Here are 8 crystals that contain indium. We calculated their effective electron mass and band gap with PBE, using FLEUR. We didn't relax the structures in this step. They'd been relaxed with PBEsol before. The mean atomic mass is here for reference. It's fixed by the formula, not computed.

| crystal | structure | electron mass (mₑ) | mean atomic mass (u) | band gap (eV) |
|---|---|---|---|---|
| Sc3GaIn2N6 | P2/m | 0.5 | 43.2 | 1.365 |
| Y2AlInN4 | Pmm2 | 0.5 | 47.0 | 1.385 |
| Lu3InN4 | C2/m | 0.3 | 87.0 | 0.868 |
| Zn2Al3InO8 | R-3m | 0.3 | 32.5 | 2.852 |
| LiInO2 | I4_1/amd | 0.3 | 38.4 | 2.014 |
| AlIn2AsP2 | I-4m2 | 0.1 | 65.6 | 0.938 |
| KSrIn3P4 | P-43m | 0.1 | 66.1 | 0.402 |
| SrIn2P2 | P6_3/mmc | 0.1 | 75.8 | 0.393 |

The band gap runs from 0.393 eV for SrIn2P2 up to 2.852 eV for Zn2Al3InO8. Put the mean atomic mass next to the band gap. Mostly, when one goes up, the other goes down. The trend isn't perfect. Compare Y2AlInN4 with Sc3GaIn2N6. Mean atomic mass: 47.0 u and 43.2 u. Band gap: 1.385 eV and 1.365 eV. So Y2AlInN4 has the higher mean atomic mass, but its band gap is larger. Now group them. Crystals that contain phosphorus: 3 of them, mean band gap 0.578 eV. All the others: mean band gap 1.697 eV. One thing to keep in mind. These calculations do not tell us whether every one of these crystals can be made. Some exist only on paper.